**Calculated effective hole mass and volume per atom of crystals of space group Cm**

Calculations with PBEsol in VASP gave the effective hole mass and volume per atom of 9 crystals of space group Cm, which are listed in the table.

```
crystal,hole mass (mₑ),volume per atom (Å³)
La4C4S3O,2.224,20.841
AlGaB2N4,0.689,8.262
Cu5Ag3O4,0.649,14.100
Sc3Al3In2N8,0.624,10.784
YAl3P2N2,0.502,16.248
Mg2TeS,0.497,27.369
Zn3CdHg2S6,0.273,22.095
Zn4Be2Te3Se3,0.256,23.207
Cs2Ge2I3Br3,0.055,37.485
```

The effective hole mass mostly fell as the volume per atom rose across the table. An exception appeared between La4C4S3O and Sc3Al3In2N8. The volume per atom was 20.841 Å³ for La4C4S3O and 10.784 Å³ for Sc3Al3In2N8, but the effective hole mass was 2.224 mₑ and 0.624 mₑ, so the effective hole mass of La4C4S3O was larger.